For 14 crystals of space group P3m1, the estimated Vickers hardness, longitudinal speed of sound and bulk modulus were calculated with PET-OMat-S, using UPET, and are collected in the following table. It should be kept in mind that these calculations do not establish whether every crystal listed can be made. Some are known only on paper.

```
crystal     estimated Vickers hardness (GPa)  longitudinal speed of sound (km/s)  bulk modulus (GPa)
Si5SnC6                                23.52                                 9.9               183.2
Si2SnC3                                19.65                                 8.5               168.8
GaBPN                                  17.10                                 8.3               148.4
Al3AsP2                                 6.70                                 7.0                76.6
Si5Sn                                   7.16                                 6.6                73.6
Ga5BP6                                  7.85                                 6.2                83.1
Al3GaIn2P6                              6.01                                 6.0                71.8
Ga3P2N                                  7.83                                 5.9                87.5
Ge5C3                                   8.15                                 5.6               107.7
Ga2AsP                                  6.32                                 5.2                66.5
AlIn2As3                                4.37                                 4.4                53.3
Ge4SnC                                  4.07                                 4.2                59.3
In3As2P                                 4.18                                 4.2                51.2
AlIn2Sb2P                               3.51                                 4.0                44.9
```

A tendency can be seen for the bulk modulus to be higher where the estimated Vickers hardness is higher. This does not hold for Si5Sn and Al3AsP2. The estimated Vickers hardness of Si5Sn is higher (7.16 GPa against 6.70 GPa), but its bulk modulus is lower, at 73.6 GPa against 76.6 GPa. The bulk modulus is highest for Si5SnC6 (183.2 GPa) and lowest for AlIn2Sb2P (44.9 GPa). A mean bulk modulus of 141.9 GPa is found for the 3 crystals that contain silicon, compared with 77.3 GPa for the rest.